For 12 crystals of three elements, the minimum direct gap, effective electron mass and effective hole mass were calculated with PBEsol, using GPAW 26.7.0. The results are collected in the following table. The crystal structures had been relaxed beforehand with r2SCAN.

| crystal | minimum direct gap (eV) | electron mass (mₑ) | hole mass (mₑ) |
|---|---|---|---|
| Si3GeO8 (P3) | 5.1 | 1.4 | 1.77 |
| BeAl2C2 (P-3m1) | 3.0 | 0.4 | 0.50 |
| BiBrO (Pnma) | 2.8 | 0.6 | 1.11 |
| BiVO4 (I4_1/amd) | 2.5 | 1.1 | 0.79 |
| ZnGa2S4 (I-4) | 2.3 | 0.2 | 0.45 |
| CaAl2C2 (P-3m1) | 1.8 | 0.4 | 0.47 |
| HfSnS4 (I-4) | 1.5 | 0.6 | 1.17 |
| ZnPbSe2 (Pmn2_1) | 1.5 | 0.4 | 0.68 |
| Al4As3P (Amm2) | 1.3 | 0.3 | 0.25 |
| Cd2PbSe3 (P3m1) | 0.9 | 0.2 | 0.90 |
| BeCd2Se3 (P3m1) | 0.8 | 0.1 | 0.26 |
| Zn2TeSe (P3m1) | 0.4 | 0.1 | 0.23 |

The minimum direct gap and the effective electron mass went largely together: a larger minimum direct gap usually came with a larger effective electron mass. This did not hold for BeAl2C2 and HfSnS4. The minimum direct gap of BeAl2C2 was larger (3.0 eV against 1.5 eV), while its effective electron mass was smaller (0.4 mₑ against 0.6 mₑ).